**Calculated densities of states near the Fermi level for crystals that contain aluminium**

This file holds densities of states near the Fermi level for 6 crystals that contain aluminium. The values come from LDA calculations run in PySCF. The structures used here come from an earlier relaxation with PBE. Mean atomic mass comes from the chemical formula, not from the calculations. Not all of these crystals may be possible to make. Calculations of this kind do not show this. Some exist only on paper.

| crystal | structure | DOS within 0.2 eV of the Fermi level (states/eV per atom) | mean atomic mass (u) |
|---|---|---|---|
| Al2Cu | CdI2 type | 0.226 | 39 |
| AlGaAsN | Pmc2_1 | 0.020 | 46 |
| AlGaAsN | Pmm2 | 0.157 | 46 |
| AlGaSbN | Pmm2 | 0.333 | 58 |
| AlAg | WC type | 0.258 | 67 |
| AlSb | I-4m2 | 0.395 | 74 |

The table shows a trend. Where the mean atomic mass is higher, the density of states near the Fermi level is mostly higher. AlGaAsN (Pmc2_1) is an exception. Its mean atomic mass is higher than that of Al2Cu (46 u against 39 u). Yet its density of states near the Fermi level is lower: 0.020 states/eV per atom against 0.226 states/eV per atom.

AlSb has the highest density of states near the Fermi level in the table, 0.395 states/eV per atom. AlGaAsN (Pmc2_1) has the lowest density of states near the Fermi level, 0.020 states/eV per atom. The 3 crystals that contain gallium have a mean density of states near the Fermi level of 0.170 states/eV per atom. The others have a mean of 0.293 states/eV per atom.